Crystals that contain germanium, minimum optical phonon frequency, transverse speed of sound, formation energy and maximum zone-centre phonon frequency without LO shift

The table lists the minimum optical phonon frequency, transverse speed of sound, formation energy and maximum zone-centre phonon frequency without LO shift of 7 crystals that contain germanium, calculated with rev-vdW-DF2 in CP2K 2026.2.

```
crystal,min. optical phonon at Γ (cm⁻¹),transverse speed of sound (km/s),formation energy (eV/atom),"max. phonon at Γ, no LO shift (cm⁻¹)"
Rb2Ge2I3Cl3 (Pmmm),-147.76,1.79,-1.26,145.6
GeSnTeSe (R3m),62.88,1.96,-0.33,168.4
Ge2SeS (R-3m),-107.64,3.05,-0.35,190.7
GeSnS2 (R3m),53.33,2.16,-0.46,236.6
HfTaGe2 (P4/mmm),35.93,2.35,-0.24,249.5
Si3Ge5Pb2 (I-4m2),29.15,2.38,0.20,355.7
Ge3C (R3m),79.28,3.08,0.57,585.1
```

The transverse speed of sound ranges from 1.79 km/s for Rb2Ge2I3Cl3 to 3.08 km/s for Ge3C. The maximum zone-centre phonon frequency without LO shift and the transverse speed of sound tend to rise together. An exception: HfTaGe2, with a higher maximum zone-centre phonon frequency without LO shift than Ge2SeS (249.5 cm⁻¹ against 190.7 cm⁻¹), has a transverse speed of sound of 2.35 km/s, which is lower than the 3.05 km/s of Ge2SeS.

A negative entry in the phonon table denotes an imaginary frequency. Its presence shows that the structure is not stable in this form.